# Calculated distance to the site's neighbours, density of states near the Fermi level and substitution energy of phosphorus-doped crystals

Below are distance to the site's neighbours, density of states near the Fermi level and substitution energy of 13 phosphorus-doped crystals, all computed with r2SCAN+D3(BJ) in VASP.

| crystal | crystal structure | defect | mean distance to neighbours (Å) | DOS within 0.4 eV of the Fermi level (states/eV per atom) | substitution energy (eV) |
|---|---|---|---|---|---|
| NbSe2 | P-6m2 | P-doped, cell of 36 atoms | 2.44 | 0.71 | 1.5 |
| PdPtTeS | R3m | P-doped, cell of 28 atoms | 2.32 | 0.44 | -0.2 |
| NbMoSe3S | P3m1 | P-doped, cell of 36 atoms | 2.43 | 0.36 | 2.0 |
| HfTaSe4 | P-3m1 | P-doped, cell of 24 atoms | 2.51 | 0.34 | 1.8 |
| Ta2W2TeS7 | P3m1 | P-doped, cell of 36 atoms | 2.44 | 0.34 | 2.2 |
| NbW3Se6S2 | P3m1 | P-doped, cell of 36 atoms | 2.40 | 0.30 | 1.4 |
| TaSnSe2S2 | Pm | P-doped, cell of 24 atoms | 2.54 | 0.29 | 1.4 |
| Nb2CS2 | R-3m | P-doped, cell of 35 atoms | 2.51 | 0.28 | 1.8 |
| VWSe2S2 | P3m1 | P-doped, cell of 24 atoms | 2.40 | 0.27 | 1.8 |
| TiPtTe2Se2 | Pm | P-doped, cell of 24 atoms | 2.44 | 0.23 | 1.2 |
| ZrMoS4 | P-6m2 | P-doped, cell of 24 atoms | 2.44 | 0.23 | 1.6 |
| TiMoS4 | R3m | P-doped, cell of 24 atoms | 2.40 | 0.18 | 2.4 |
| HfTeS | P3m1 | P-doped, cell of 27 atoms | 2.51 | 0.12 | 1.8 |

Sorting by substitution energy leaves the density of states near the Fermi level without a clear pattern. Neutral defects only. The energies assume atoms are exchanged with the pure elements.